**Table of ionisation energy and minimum direct gap for films that contain arsenic**

Calculations with PBEsol in GPAW provided the ionisation energy and minimum direct gap of the 11 films that contain arsenic listed here.

```
crystal            crystal structure    film  ionisation energy (eV)  minimum direct gap (eV)
Al3In2AsP4(100)                 Imm2   6.0 Å                    5.45                     0.76
AlAs(110)                zinc blende   6.1 Å                    5.38                     0.52
Al3Ga2InAs6(010)                  Cm  12.2 Å                    5.17                     1.22
AlGa2As3(11-20)                 P3m1  10.0 Å                    5.09                     1.09
AlBSbAs(11-20)                   R3m   7.7 Å                    5.00                     0.82
GaIn2As3(100)                   Imm2   8.4 Å                    4.94                     0.96
Ga5SbAs4(010)                     Cm   8.2 Å                    4.89                     1.10
AgAsPI(110)                     Pmm2   5.5 Å                    4.82                     0.33
Ga3SbAs2(11-20)                 P3m1   8.2 Å                    4.82                     1.04
In6Sb2AsP3(010)                   Cm  19.5 Å                    4.71                     0.34
Li2AlAuAs2(11-20)                R3m   8.5 Å                    4.10                     0.88
```

A plot of the ionisation energy against the minimum direct gap would show no clear trend for this set. Among these crystals, the ionisation energy is highest for Al3In2AsP4(100), at 5.45 eV, and lowest for Li2AlAuAs2(11-20), at 4.10 eV.